## Memo on longitudinal speed of sound, estimated Vickers hardness and Debye temperature of crystals that contain antimony

I ran revPBE+D3(BJ) calculations in CP2K for 6 crystals that contain antimony and collected their longitudinal speed of sound, estimated Vickers hardness and Debye temperature in the table below.

\begin{tabular}{lrrr}
\hline
crystal & longitudinal speed of sound (km/s) & estimated Vickers hardness (GPa) & elastic Debye temperature (K) \\
\hline
B3SbAs2 (Imm2) & 7.03 & 18 & 605 \\
InAlSb2 (P-4m2) & 4.04 & 4 & 232 \\
B3SbP2 (Imm2) & 8.56 & 21 & 770 \\
AlIn2Sb3 (P3m1) & 3.84 & 3 & 216 \\
AlBSb2 (P-4m2) & 5.15 & 7 & 350 \\
AlSb (wurtzite) & 4.76 & 5 & 287 \\
\hline
\end{tabular}

If I list the crystals in order of estimated Vickers hardness, the list is also in order of Debye temperature, from start to end.